We report the Young's modulus and elastic constant C11 of 7 crystals that contain hafnium. Every value results from a calculation with PET-MAD-S 1.6 in UPET 0.3.1.

\begin{tabular}{lrr}
\hline
crystal & Young's modulus (GPa) & C11 (GPa) \\
\hline
Zr2HfV2N5 (R-3m) & 347.53 & 413.32 \\
HfTi2N3 (I4/mmm) & 365.76 & 443.09 \\
HfMoCN (P3m1) & 379.68 & 480.28 \\
ZrHfH4 (R-3m) & 70.13 & 159.66 \\
ZrHfGe2S8 (P422) & 116.31 & 161.77 \\
ZrHfCu (I4mm) & 120.81 & 146.33 \\
HfTiN2 (P-6m2) & 447.21 & 511.47 \\
\hline
\end{tabular}

The table spans elastic constant C11 values between 146.33 GPa, for ZrHfCu, and 511.47 GPa, for HfTiN2. A higher Young's modulus mostly goes with a higher elastic constant C11 in this set. ZrHfCu and ZrHfH4 illustrate a departure: the Young's modulus is 120.81 GPa for ZrHfCu and 70.13 GPa for ZrHfH4, but the elastic constant C11 of ZrHfCu (146.33 GPa) is lower than that of ZrHfH4 (159.66 GPa). The 4 crystals that contain nitrogen have a mean elastic constant C11 of 462.04 GPa, and the remaining ones a mean elastic constant C11 of 155.92 GPa.